Computed values for crystals that contain germanium: formation energy and volume per atom

For 11 crystals that contain germanium, the formation energy and volume per atom were calculated with PBEsol, using VASP 6.6.1, and are collected in the table below.

```
crystal      structure  formation energy (eV/atom)  volume per atom (Å³)
Si3Ge4C3           R3m                       0.899                15.809
Ge3Sb4          P6_3/m                       0.275                32.560
Ge4Pb            I-4m2                       0.163                26.127
Mg4GeC          P4/mmm                       0.115                17.276
CuGe2           I4/mcm                       0.107                15.670
NbGe2Sb            R3m                       0.065                20.111
GeSn2            I-4m2                       0.033                30.843
Si2Ge3             R3m                       0.013                21.552
Fe2SiGe          P-6m2                      -0.320                13.149
Co2Ni2SiGe3         Pm                      -0.410                12.580
Sr2GeTe3         P-3m1                      -1.129                32.625
```

In this table, the formation energy and the volume per atom show no clear relation to each other.